The mean nearest-neighbour distance, Debye temperature and density of crystals that contain germanium

For 14 crystals that contain germanium, the mean nearest-neighbour distance, Debye temperature and density were calculated with SevenNet-0 using SevenNet 0.13.0, and the results are collected in the table below. The mean atomic mass requires no calculation. It is obtained from the formula of each crystal.

| crystal | structure | mean nearest-neighbour distance (Å) | mean atomic mass (u) | elastic Debye temperature (K) | density (g/cm³) |
|---|---|---|---|---|---|
| Si2GeSnO8 | Pmmm | 1.85 | 31 | 750.02 | 5.4 |
| CaGeO3 | cubic perovskite | 2.05 | 32 | 705.86 | 4.9 |
| ZrGeO4 | I-4m2 | 1.95 | 38 | 450.08 | 4.8 |
| ZrHfGe2O8 | C222 | 1.95 | 45 | 422.62 | 5.9 |
| K2Si2Ge2O7 | P-3m1 | 1.88 | 30 | 379.09 | 3.2 |
| Ti2Co2SiGe | Pmn2_1 | 2.41 | 52 | 364.24 | 6.5 |
| Ca3GeS | Pm-3m | 2.85 | 45 | 333.68 | 2.6 |
| In2Cd3GeO8 | Cm | 2.07 | 55 | 286.87 | 6.4 |
| SiGe3 | P-4m2 | 2.45 | 61 | 270.23 | 4.5 |
| HfGeO4 | P2_1 | 1.78 | 53 | 265.88 | 3.4 |
| ScNi2Ge2 | I4/mmm | 2.47 | 62 | 246.26 | 6.8 |
| Mg2Ge2As3P | C2 | 2.46 | 56 | 237.13 | 3.8 |
| LaFeGe | P-62m | 2.73 | 89 | 180.97 | 7.1 |
| Pt2SiGe | P2_1/m | 2.45 | 123 | 132.99 | 12.5 |

Of the crystals in the table, Si2GeSnO8 has the highest Debye temperature (750.02 K) and Pt2SiGe the lowest (132.99 K). The Debye temperature and the mean atomic mass tend to move in opposite directions: crystals with a higher Debye temperature mostly show a lower mean atomic mass. CaGeO3 departs from this tendency: its Debye temperature is higher than that of K2Si2Ge2O7 (705.86 K against 379.09 K), yet its mean atomic mass is higher (32 u against 30 u).

Calculations of this kind do not establish whether all of these crystals can be synthesised, and some of them exist only on paper.